**The mean nearest-neighbour distance and formation energy of crystals of two elements**

We look at 9 crystals of two elements in this table. The columns hold the mean nearest-neighbour distance and formation energy. Every value was calculated with the unnamed plane-wave code using HSE06.

| crystal | structure | mean nearest-neighbour distance (Å) | formation energy (eV/atom) |
|---|---|---|---|
| NbO2 | Pbca | 2.04 | -2.511 |
| HfSe2 | Pca2_1 | 2.65 | -1.330 |
| RuO2 | rutile | 1.91 | -0.983 |
| In2Rh | I4/mcm | 2.75 | -0.509 |
| Ga2Ru | P4/mmm | 2.53 | -0.441 |
| Nb4W5 | P-3m1 | 2.74 | -0.060 |
| V2W | I4/mmm | 2.62 | -0.049 |
| Cu7Au | Fm-3m | 2.62 | -0.020 |
| Cu3P | ReO3 type | 2.20 | 0.079 |

Start with the extremes. In2Rh has the largest mean nearest-neighbour distance in the table, at 2.75 Å. RuO2 has the smallest, at 1.91 Å. Look at the mean nearest-neighbour distance and formation energy columns side by side. No clear trend appears in this set. A similar mean nearest-neighbour distance does not mean a similar formation energy. HfSe2 and Cu7Au show this. The mean nearest-neighbour distance is 2.65 Å against 2.62 Å, but the formation energy is -1.330 eV/atom against -0.020 eV/atom.